For 14 crystals of space group F-43m that contain oxygen, the minimum optical phonon frequency, minimum direct gap and lattice parameter a were calculated with r2SCAN using the unnamed code, and the results are collected in the following table.

| crystal | min. optical phonon at Γ (cm⁻¹) | minimum direct gap (eV) | a (Å) |
|---|---|---|---|
| BaLiScTeO6 | -312.0 | 1.8 | 7.8395 |
| SiSn6O8 | -89.0 | 2.1 | 10.3580 |
| BaLiBiTeO6 | -234.2 | 2.1 | 7.9737 |
| HgSO4 | -140.8 | 2.5 | 8.4323 |
| SiPb6O8 | -29.7 | 2.8 | 10.6446 |
| BaHfTiSnO6 | -151.0 | 2.9 | 8.0981 |
| BaSrHfTiO6 | -51.2 | 3.0 | 8.0950 |
| SiGe6O8 | -157.1 | 3.0 | 9.8786 |
| BaSrHfPbO6 | -149.5 | 3.1 | 8.3978 |
| CsLiCrO4 | -37.6 | 3.3 | 8.1152 |
| SnSiO4 | -115.3 | 3.8 | 8.1075 |
| BaLiLuTeO6 | -279.7 | 3.9 | 7.8670 |
| K2GaBO4 | -209.3 | 4.2 | 7.5472 |
| ZrSiO4 | 41.4 | 5.4 | 8.2416 |

No clear relation between minimum optical phonon frequency and minimum direct gap appears in this table. Of all the entries, ZrSiO4 reaches the largest minimum direct gap and BaLiScTeO6 the smallest minimum direct gap, at 5.4 eV and 1.8 eV respectively. No single direction holds for the minimum direct gap along SiGe6O8 3.0 eV, SiSn6O8 2.1 eV, SiPb6O8 2.8 eV, although only one element changes down its group. In the table, negative phonon frequencies stand for imaginary frequencies, which indicate that the structure is not stable in this form. These calculations leave open whether each crystal can be made. Several may exist only on paper.